Calculated formation energy and mean nearest-neighbour distance of crystals of three elements

The following table holds calculated values. It gives the formation energy and mean nearest-neighbour distance for 18 crystals of three elements. The calculations used PET-MAD-S 1.6 in UPET 0.3.1. The column for mean atomic mass needs no calculation. It is taken from the chemical formula.

| crystal | formation energy (eV/atom) | mean nearest-neighbour distance (Å) | mean atomic mass (u) |
|---|---|---|---|
| LiSi2N3 (Cmc2_1) | -1.3394 | 1.7666 | 17.5 |
| Al7InN8 (Cmmm) | -1.2100 | 1.9913 | 26.0 |
| InBN2 (R3m) | 0.0471 | 1.7036 | 38.4 |
| TiVSi2 (Cmmm) | -0.3967 | 2.5221 | 38.7 |
| SrAl2Si2 (P-3m1) | -0.3638 | 2.6618 | 39.6 |
| TiNbC2 (R-3m) | -0.8959 | 2.1937 | 41.2 |
| Mg2TeS (Pmn2_1) | -1.3314 | 2.5434 | 52.1 |
| Mg5ZnSe6 (R3) | -1.3658 | 2.5259 | 55.1 |
| Cu6SeC (P-6m2) | 0.5364 | 2.1620 | 59.0 |
| Ga2AsP (C2) | -0.4733 | 2.3909 | 61.3 |
| ZrHfN2 (R-3m) | -1.9542 | 2.2681 | 74.4 |
| Ga3SbAs2 (P2/m) | 0.0252 | 2.6817 | 80.1 |
| ZnCd5Se6 (R3) | -0.7754 | 2.5705 | 91.8 |
| RuOsAs4 (P2/m) | -0.3602 | 2.4589 | 98.5 |
| Hf4WSi5 (R-3m) | -0.3753 | 2.6096 | 103.8 |
| Cd5HgTe6 (Cm) | -0.5207 | 2.8372 | 127.4 |
| Zn3AgPt4 (I4/mmm) | -0.4734 | 2.7030 | 135.5 |
| PdPt2Te3 (Cmc2_1) | -0.2637 | 2.7216 | 146.6 |

The formation energy ranges from -1.9542 eV/atom for ZrHfN2 to 0.5364 eV/atom for Cu6SeC. Knowing the formation energy of a crystal here says little about its mean atomic mass.